Below are 7 crystals that contain cobalt. Their maximum atomic spin moment and maximum zone-centre phonon frequency without LO shift come from PBE calculations carried out in CP2K.

| crystal | max. spin moment of an atom (μB) | max. phonon at Γ, no LO shift (cm⁻¹) |
|---|---|---|
| CoO (rock salt) | 2.701 | 206.70 |
| CoPt (CsCl type) | 2.101 | 199.56 |
| Co2PtGe (Heusler) | 1.377 | 206.36 |
| Co2PdGe (Heusler) | 1.356 | 231.27 |
| CoH (rock salt) | 1.302 | 655.16 |
| AlCo (WC type) | 0.813 | 384.07 |
| Co2Si (antifluorite) | 0.401 | 422.13 |

Crystals with a higher maximum zone-centre phonon frequency without LO shift mostly have a smaller maximum atomic spin moment. The tendency does not hold for CoO and CoPt. Although CoO has the higher maximum zone-centre phonon frequency without LO shift, 206.70 cm⁻¹ compared with 199.56 cm⁻¹, its maximum atomic spin moment of 2.701 μB is larger than the 2.101 μB of CoPt. The highest maximum zone-centre phonon frequency without LO shift belongs to CoH, at 655.16 cm⁻¹. The lowest belongs to CoPt, at 199.56 cm⁻¹.